**Minimum direct gap, effective electron mass and effective hole mass of crystals of four elements**

We calculated the minimum direct gap, effective electron mass and effective hole mass of 13 crystals of four elements at the PBE+D3(BJ) level with SIESTA. The values are listed in the table below. The atomic positions and cell parameters used were those obtained from a previous PBEsol relaxation.

```
crystal     structure  minimum direct gap (eV)  electron mass (mₑ)  hole mass (mₑ)
CsRbPb2Cl6     P4/mmm                     1.97               0.256            0.19
MgZn2CdO4        P3m1                     0.51               0.170            0.60
Sr2Li2TeC      Pmn2_1                     0.63               0.195            0.46
SiGeSnN4       P2_1/m                     1.90               0.289            1.54
MgCd2HgTe4         Pm                     0.85               0.076            0.20
B3SbAsP            Cm                     1.10               0.295            0.26
MgZnSn2O6          R3                     2.14               0.235            2.10
InGaZnO4          R3m                     1.35               0.195            1.10
Cs2RbInF6       Fm-3m                     5.70               0.509            1.92
ZnCdSn2O6          R3                     1.44               0.181            2.53
Al2GaInS6          Pm                     1.48               0.379            0.96
Ga3SbAsP           Cm                     0.54               0.049            0.10
MgCu2SnS4         I-4                     0.52               0.130            0.35
```

Across the table, the effective electron mass is largest for Cs2RbInF6 (0.509 mₑ) and smallest for Ga3SbAsP (0.049 mₑ). In most cases, a crystal whose minimum direct gap is larger also has an effective electron mass that is larger. The trend does not hold for MgZnSn2O6 and B3SbAsP. The minimum direct gap is larger for MgZnSn2O6 (2.14 eV) than for B3SbAsP (1.10 eV), but the effective electron mass of MgZnSn2O6, 0.235 mₑ, is smaller than the 0.295 mₑ of B3SbAsP. A comparison of CsRbPb2Cl6 with Al2GaInS6 gives a further counter-example. Despite its larger minimum direct gap (1.97 eV, against 1.48 eV for Al2GaInS6), CsRbPb2Cl6 shows an effective electron mass of 0.256 mₑ, which is smaller than the value of 0.379 mₑ obtained for Al2GaInS6. Taking the 3 entries that contain indium separately, we obtain a mean effective electron mass of 0.361 mₑ, against 0.188 mₑ for the rest of the table.